For this exercise we take 8 point defects in crystals that contain tellurium and tabulate their maximum gap near the Fermi level and maximum atomic spin moment, values that were calculated with mBJ using VASP 6.6.1. The calculations were done on structures relaxed beforehand with a separate method, r2SCAN.

<table>
<tr><th>crystal</th><th>crystal structure</th><th>defect</th><th>max. gap near the Fermi level (eV)</th><th>max. spin moment of an atom (μB)</th></tr>
<tr><td>MgTe</td><td>wurtzite</td><td>In-doped, cell of 36 atoms</td><td>1.903</td><td>0.274</td></tr>
<tr><td>MgCd2Te2Se</td><td>P3m1</td><td>Bi-doped, cell of 24 atoms</td><td>0.527</td><td>0.494</td></tr>
<tr><td>PbTe</td><td>rock salt</td><td>Mo-doped, cell of 32 atoms</td><td>0.450</td><td>3.043</td></tr>
<tr><td>BeTeO4</td><td>I-4</td><td>B-doped, cell of 30 atoms</td><td>4.554</td><td>0.036</td></tr>
<tr><td>Mg2TeSe</td><td>Pmn2_1</td><td>Sb-doped, cell of 32 atoms</td><td>1.763</td><td>0.285</td></tr>
<tr><td>KInTe2</td><td>I4/mcm</td><td>K-on-In antisite, cell of 32 atoms</td><td>1.479</td><td>0.192</td></tr>
<tr><td>CaTe2</td><td>Pa-3</td><td>P-doped, cell of 24 atoms</td><td>1.472</td><td>0.300</td></tr>
<tr><td>LiGaTe2</td><td>I-42d</td><td>Ge-doped, cell of 40 atoms</td><td>1.112</td><td>0.143</td></tr>
</table>

- There is a general tendency for the maximum atomic spin moment to be smaller in crystals whose maximum gap near the Fermi level is larger, even if not every pair follows it.
- Sb-doped Mg2TeSe and Ge-doped LiGaTe2 go against this tendency. Sb-doped Mg2TeSe has the larger maximum gap near the Fermi level (1.763 eV against 1.112 eV), yet its maximum atomic spin moment is larger: 0.285 μB against 0.143 μB.
- The maximum gap near the Fermi level ranges from 0.450 eV for Mo-doped PbTe up to 4.554 eV for B-doped BeTeO4.